Using the unnamed code with HSE06, the shear modulus, transverse speed of sound, longitudinal speed of sound and mean nearest-neighbour distance were calculated for 18 crystals that contain cobalt, and the table below gives the values.

<table>
<tr><th>crystal</th><th>structure</th><th>shear modulus (GPa)</th><th>transverse speed of sound (km/s)</th><th>longitudinal speed of sound (km/s)</th><th>mean nearest-neighbour distance (Å)</th></tr>
<tr><td>Nb2CoSi2</td><td>Immm</td><td>145</td><td>4.5</td><td>7.7</td><td>2.390</td></tr>
<tr><td>ZrCo2Si2</td><td>I4/mmm</td><td>136</td><td>4.5</td><td>7.6</td><td>2.342</td></tr>
<tr><td>NbAl5Co4</td><td>P4/mmm</td><td>134</td><td>4.6</td><td>7.6</td><td>2.475</td></tr>
<tr><td>Al4Co2CuRu</td><td>I4/mmm</td><td>121</td><td>4.2</td><td>7.2</td><td>2.443</td></tr>
<tr><td>Al3Co4Si</td><td>R3</td><td>113</td><td>4.2</td><td>7.4</td><td>2.295</td></tr>
<tr><td>Ta2Al3Co</td><td>R-3m</td><td>112</td><td>3.4</td><td>5.9</td><td>2.585</td></tr>
<tr><td>ZnCo2Si</td><td>P4/mmm</td><td>104</td><td>3.6</td><td>6.5</td><td>2.364</td></tr>
<tr><td>Nb6CoRh</td><td>Pm-3</td><td>98</td><td>3.3</td><td>6.2</td><td>2.607</td></tr>
<tr><td>ScCo</td><td>CsCl type</td><td>90</td><td>3.9</td><td>6.6</td><td>2.683</td></tr>
<tr><td>Hf3VCo4</td><td>Im-3m</td><td>89</td><td>2.8</td><td>4.8</td><td>2.719</td></tr>
<tr><td>CoIr2Sn3</td><td>Cmmm</td><td>87</td><td>2.7</td><td>4.9</td><td>2.656</td></tr>
<tr><td>Co2IrSn3</td><td>Cmmm</td><td>85</td><td>2.8</td><td>5.1</td><td>2.612</td></tr>
<tr><td>Co3Pt</td><td>Cu3Au type</td><td>84</td><td>2.6</td><td>4.3</td><td>2.621</td></tr>
<tr><td>Al2Co</td><td>antifluorite</td><td>52</td><td>3.5</td><td>6.8</td><td>2.421</td></tr>
<tr><td>Al8CoNi3</td><td>Pm-3m</td><td>49</td><td>3.4</td><td>6.7</td><td>2.419</td></tr>
<tr><td>In4CoPd</td><td>P4/mmm</td><td>36</td><td>2.1</td><td>4.1</td><td>2.682</td></tr>
<tr><td>CoPtF6</td><td>R-3</td><td>26</td><td>2.1</td><td>3.4</td><td>1.947</td></tr>
<tr><td>CoPtCl6</td><td>R-3</td><td>22</td><td>2.2</td><td>3.8</td><td>2.348</td></tr>
</table>

A mean transverse speed of sound of 2.3 km/s is found for the 3 crystals that contain platinum, compared with 3.6 km/s for the others. In most cases, a crystal with a higher transverse speed of sound also has a higher longitudinal speed of sound. For ZnCo2Si and Al8CoNi3 the tendency does not hold. With 3.6 km/s, the transverse speed of sound of ZnCo2Si is higher than the 3.4 km/s of Al8CoNi3, yet its longitudinal speed of sound, 6.5 km/s, is lower than 6.7 km/s.